This table gives mean nearest-neighbour distance and maximum zone-centre phonon frequency without LO shift for 14 crystals that contain silicon. They were computed in tblite at the GFN1-xTB level.

| crystal | structure | mean nearest-neighbour distance (Å) | max. phonon at Γ, no LO shift (cm⁻¹) |
|---|---|---|---|
| HfSi4GeN8 | Pm | 1.774 | 984 |
| Ti7SiC8 | P3m1 | 1.905 | 811 |
| Si4PbC5 | P3m1 | 1.941 | 867 |
| Si5Sn | P-3m1 | 2.433 | 469 |
| Si3Ge3Sn2 | Pm | 2.463 | 407 |
| Si5Sn3 | Amm2 | 2.464 | 466 |
| SiGeSn | Cm | 2.472 | 378 |
| Si3Ge5Sn2 | I-4m2 | 2.488 | 338 |
| Si4GeSn3 | Cm | 2.489 | 425 |
| Si5Ge2Sn5 | Pmm2 | 2.530 | 463 |
| Si3Ge3Sn4 | R3m | 2.545 | 364 |
| Si2Sn3 | Cm | 2.571 | 485 |
| Si3Sn5 | R3m | 2.605 | 354 |
| ZnW6SiSe6 | P-6 | 2.647 | 256 |

Of all entries, HfSi4GeN8 has the highest maximum zone-centre phonon frequency without LO shift (984 cm⁻¹) and ZnW6SiSe6 the lowest (256 cm⁻¹). The mean nearest-neighbour distance and the maximum zone-centre phonon frequency without LO shift tend to move in opposite directions: a larger mean nearest-neighbour distance usually goes with a lower maximum zone-centre phonon frequency without LO shift. Si2Sn3 and Si3Ge3Sn2 go against this tendency. The mean nearest-neighbour distance of Si2Sn3 is larger (2.571 Å against 2.463 Å), yet its maximum zone-centre phonon frequency without LO shift is higher: 485 cm⁻¹ against 407 cm⁻¹. Si5Ge2Sn5 compared with SiGeSn gives a second exception. Its mean nearest-neighbour distance is larger (2.530 Å against 2.472 Å), and its maximum zone-centre phonon frequency without LO shift is nevertheless higher (463 cm⁻¹ against 378 cm⁻¹). Of the crystals, 10 contain tin. Their mean maximum zone-centre phonon frequency without LO shift is 415 cm⁻¹, compared with 730 cm⁻¹ for the remainder.